Calculated elastic constant C11, longitudinal speed of sound and transverse speed of sound for crystals that contain silicon

I ran PET-MAD-S 1.6 calculations in UPET on 17 crystals that contain silicon to get their elastic constant C11, longitudinal speed of sound and transverse speed of sound. The table gives the results.

```
crystal               C11 (GPa)  longitudinal speed of sound (km/s)  transverse speed of sound (km/s)
TaNbSi2 (P4/mmm)            233                               5.276                              2.64
Si3Ge4Pb (R3m)              116                               4.722                              2.67
ZrHfSiN (R3m)               261                               5.731                              3.19
Na2CdSi (F-43m)              59                               4.056                              2.16
Mg2Si (antifluorite)        129                               7.951                              4.96
SiC (zinc blende)           356                              11.609                              7.32
Zr10AlGaSi6 (P-31m)         234                               6.133                              3.59
Ti2Pt2SiGe (R3m)            270                               5.241                              2.69
CdMoSiO6 (P312)             321                               6.360                              3.19
HfTiSi (P6_3/mmc)           230                               5.130                              2.90
LuIn2Si (P4/mmm)            116                               3.586                              1.91
Si3Pb3N8 (R-3m)             357                               6.457                              3.71
Pd6SiGe2 (P-6)              208                               4.497                              1.89
Si4Ge7Sn3 (R3m)             115                               4.844                              2.73
CdSiBi2 (P3m1)               48                               2.676                              1.08
SiSn5 (P-3m1)                76                               3.724                              2.04
HfSiC2 (R3m)                278                               5.748                              2.93
```

As a rule, a higher longitudinal speed of sound goes with a higher transverse speed of sound in this table. Compare TaNbSi2 with Si4Ge7Sn3: the first has the higher longitudinal speed of sound (5.276 km/s against 4.844 km/s) and still the lower transverse speed of sound (2.64 km/s against 2.73 km/s). Another case that does not fit is Pd6SiGe2 compared with SiSn5. The longitudinal speed of sound of Pd6SiGe2 is higher (4.497 km/s for Pd6SiGe2, 3.724 km/s for SiSn5), while its transverse speed of sound is lower (1.89 km/s for Pd6SiGe2, 2.04 km/s for SiSn5). Of all entries, SiC comes out with the highest longitudinal speed of sound (11.609 km/s), while CdSiBi2 has the lowest (2.676 km/s). These results say nothing about whether each crystal can actually be made, and some exist only on paper.